Calculated with LDA in CP2K 2026.2, the outward shift of the neighbours and maximum shift of a host atom of 15 point defects in crystals that contain tellurium are collected in the table below.

```
crystal,crystal structure,defect,mean outward shift of neighbours (Å),max. shift of a host atom (Å)
Ga3InTeSe3,P3m1,"In-on-Te antisite, cell of 32 atoms",-0.2,0.184
Ge3TeSeS,Cm,"Se vacancy, cell of 23 atoms",-0.2,0.555
GeTe,R3m,"Te-on-Ge antisite, cell of 32 atoms",0.1,0.224
Cd2TeSe,C222,"Te-on-Se antisite (site 2 of 2), cell of 24 atoms",0.1,0.139
Bi6Te5Se,P3m1,"Bi vacancy (site 6 of 6), cell of 35 atoms",-0.3,0.340
SnPbTe2,R-3m,"Sn-on-Te antisite, cell of 28 atoms",-0.1,0.171
Al8Te4SeS3,–,"Al vacancy (site 3 of 4), sheet, cell of 31 atoms",-0.3,1.601
TiSnTe2S2,P3m1,"Te vacancy (next to 3 Ti), cell of 23 atoms",0.2,0.184
TlBiTeSe,R3m,"Te-on-Tl antisite, cell of 28 atoms",-0.1,0.434
ZrMoTe2Se2,Pm,"Se vacancy (site 2 of 2), cell of 23 atoms",-0.1,0.371
InTe,I4/mcm,"In vacancy (10-fold site), cell of 31 atoms",-0.1,0.373
ScGe2SbTe5,P3m1,"Te vacancy (next to 3 Sb), cell of 35 atoms",-0.1,0.148
Sc2Sb4Te3Se6,Cm,"Sc vacancy (next to 6 Se), cell of 29 atoms",0.2,0.567
MoTe2,P6_3/mmc,"Mo-on-Te antisite, −2% biaxial strain in the (0001) plane, cell of 24 atoms",-0.2,0.155
Sb6Te7Se2,C2/m,"Sb vacancy (site 2 of 2), cell of 29 atoms",0.0,0.240
```

No clear link between the maximum shift of a host atom and the outward shift of the neighbours appears among these crystals. Among these crystals, the Al vacancy in Al8Te4SeS3 has the largest maximum shift of a host atom, at 1.601 Å, while the Te-on-Se antisite in Cd2TeSe has the smallest, at 0.139 Å. The 3 crystals that contain sulfur have a mean maximum shift of a host atom of 0.780 Å, the others one of 0.279 Å.